In this round I calculated band gap, effective hole mass and effective electron mass for 7 crystals that contain barium using VASP with PBEsol, and I list the values here. I list the mean atomic mass for reference. It comes from the chemical formula, not from the calculations. The band gaps here come from PBEsol, which usually gives values smaller than measured ones.

| crystal | band gap (eV) | hole mass (mₑ) | mean atomic mass (u) | electron mass (mₑ) |
|---|---|---|---|---|
| Ba3Y2S6 (I4/mmm) | 1.542 | 0.64 | 71.1 | 1.0 |
| BaSc2HfO6 (R32) | 2.807 | 0.90 | 50.2 | 0.5 |
| BaNa4S2Cl2 (P4/mmm) | 2.224 | 1.28 | 40.5 | 0.4 |
| Ba2Sr3Ta2Nb2O15 (P3m1) | 3.055 | 1.43 | 55.2 | 0.7 |
| BaAlGaO3F2 (P-62c) | 4.048 | 1.88 | 40.0 | 0.4 |
| BaF2 (Pnma) | 7.013 | 2.33 | 58.4 | 0.6 |
| BaSc2Si2O8 (P-3) | 4.541 | 5.71 | 31.6 | 0.5 |

The band gap ranges from 1.542 eV for Ba3Y2S6 to 7.013 eV for BaF2. As far as I can see, the band gap tends to follow the effective hole mass: where the effective hole mass is larger, the band gap is usually larger too. I note an exception in BaNa4S2Cl2 compared with BaSc2HfO6: its effective hole mass is larger (1.28 mₑ versus 0.90 mₑ), while its band gap is smaller (2.224 eV versus 2.807 eV).